Point defects in crystals that contain indium: defect formation energy, maximum shift of a host atom and outward shift of the neighbours

The table below lists the defect formation energy, maximum shift of a host atom and outward shift of the neighbours of 14 point defects in crystals that contain indium, calculated with PBE+D3(BJ) in the unnamed plane-wave code.

```
crystal      crystal structure                                                                                defect  defect formation energy (eV)  max. shift of a host atom (Å)  mean outward shift of neighbours (Å)
GaIn3Se4                  P3m1                                                          Ga vacancy, cell of 31 atoms                          2.10                           1.17                                 -0.52
GaIn3TeSe3                P3m1                                                   In-on-Ga antisite, cell of 32 atoms                          0.19                           0.21                                  0.13
In4Te2SeS                 P3m1                                                           S vacancy, cell of 31 atoms                          2.67                           0.28                                 -0.26
GaIn3Se3S                 P3m1                                                    Se-on-S antisite, cell of 32 atoms                          0.25                           0.04                                  0.03
Ga2In2Se3S                P3m1            Se-on-S antisite, +1% biaxial strain in the (0001) plane, cell of 32 atoms                          0.14                           0.05                                  0.05
Ga3InS4                   P3m1                                             S vacancy (site 4 of 4), cell of 31 atoms                          1.90                           0.24                                 -0.23
InSb3Te6                   R3m                                            Sb vacancy (site 3 of 3), cell of 29 atoms                          1.62                           0.16                                 -0.07
In4TeSe2S                 P3m1                                     Se-on-Te antisite (site 2 of 2), cell of 48 atoms                         -0.58                           0.08                                 -0.08
Ga3InSe3S                 P3m1                   S vacancy, +2% biaxial strain in the (0001) plane, cell of 31 atoms                          3.43                           0.08                                 -0.07
GaIn3Se2S2                P3m1  In vacancy (site 2 of 3), +1.5% biaxial strain in the (0001) plane, cell of 31 atoms                          2.56                           1.35                                 -0.78
In2TeSe                     Cm                                            Te vacancy (site 2 of 4), cell of 31 atoms                          1.42                           0.95                                  0.01
Ga3InTe2Se2               P3m1                                    Ga-on-Te antisite (next to 3 Ga), cell of 32 atoms                          2.02                           0.08                                  0.01
In6Se5S                     Cm                                            Se vacancy (site 3 of 5), cell of 35 atoms                          2.20                           0.36                                 -0.32
InSe                       R3m                                            Se vacancy (site 2 of 2), cell of 27 atoms                          2.25                           0.38                                 -0.33
```

The defect formation energy and the outward shift of the neighbours tend to run in opposite directions: where the defect formation energy is higher, the outward shift of the neighbours is usually smaller. The trend does not hold for every pair. The S vacancy in Ga3InSe3S has the higher defect formation energy (3.43 eV against 2.10 eV), yet its outward shift of the neighbours is larger than that of the Ga vacancy in GaIn3Se4 (-0.07 Å against -0.52 Å). Of all entries, the S vacancy in Ga3InSe3S has the highest defect formation energy (3.43 eV) and the Se-on-Te antisite in In4TeSe2S the lowest (-0.58 eV).

The defects carry no charge. Atoms added or removed are exchanged with the pure elements.